# Crystals that contain germanium: band gaps

The following data cover 9 crystals that contain germanium. Their band gaps were calculated with revTPSS, using VASP. Each structure had first been relaxed with HSE06. The mean atomic mass is not a calculated result but follows from the formula.

| crystal | structure | mean atomic mass (u) | band gap (eV) |
|---|---|---|---|
| ZnGeO3 | R-3 | 37 | 2.60 |
| Ag2GeS3 | Cmc2_1 | 64 | 0.77 |
| ZrTi2GeO8 | Cmmm | 32 | 2.10 |
| MgGeS3 | R-3 | 39 | 1.11 |
| MgGeO3 | R-3 | 29 | 4.28 |
| GeN2 | Pa-3 | 34 | 2.74 |
| ZnGeS3 | R-3 | 47 | 1.14 |
| CdGeP2 | I-42d | 62 | 0.99 |
| GeTe2 | P4_12_12 | 109 | 0.57 |

The band gap ranges from 0.57 eV for GeTe2 to 4.28 eV for MgGeO3. Where the mean atomic mass is higher, the band gap is generally smaller. One departure from the tendency involves ZnGeO3 and ZrTi2GeO8. Although ZnGeO3 has the higher mean atomic mass of the two, at 37 u against 32 u, its band gap of 2.60 eV is larger than the 2.10 eV of ZrTi2GeO8. Averaged over the 3 crystals that contain oxygen, the band gap is 2.99 eV. For the others the mean is 1.22 eV.